The table below lists the change in volume per atom and maximum gap near the Fermi level of 10 point defects in crystals that contain zirconium. All values were calculated with LDA in the unnamed code.

```
crystal	crystal structure	defect	change in volume (%)	max. gap near the Fermi level (eV)
ZrTi2Pb3O9	Cm	F-doped, cell of 30 atoms	0.6	2.283
Zr2SN2	P6_3/mmc	F-doped, cell of 40 atoms	-0.4	0.655
ZrSiGe2O8	C2/m	Bi-doped, cell of 48 atoms	1.2	1.256
Ba2ZrTiO6	P4mm	Y-doped, cell of 30 atoms	-1.3	2.818
ZrHfSi2O8	I-4m2	Ga-doped, cell of 48 atoms	1.4	4.760
Zr2HfTiO8	I-4	Bi-doped, cell of 48 atoms	1.5	2.285
ZrTiO4	I-4m2	Nb-doped, −1% biaxial strain in the (001) plane, cell of 30 atoms	1.0	2.750
ZrHfO4	P-4m2	12.5% N	2.7	1.764
ZrO2	P4_2/nmc	F-doped, cell of 24 atoms	0.3	3.921
ZrGeO4	F222	5% P, +1.5% biaxial strain in the (110) plane	3.0	1.091
```

- The change in volume per atom ranges from −1.3 % for Y-doped Ba2ZrTiO6 to 3.0 % for ZrGeO4 with 5% P.
- We see no clear trend connecting the change in volume per atom to the maximum gap near the Fermi level here.
- The mean change in volume per atom is 1.9 % for the 3 crystals that contain hafnium and 0.6 % for all others.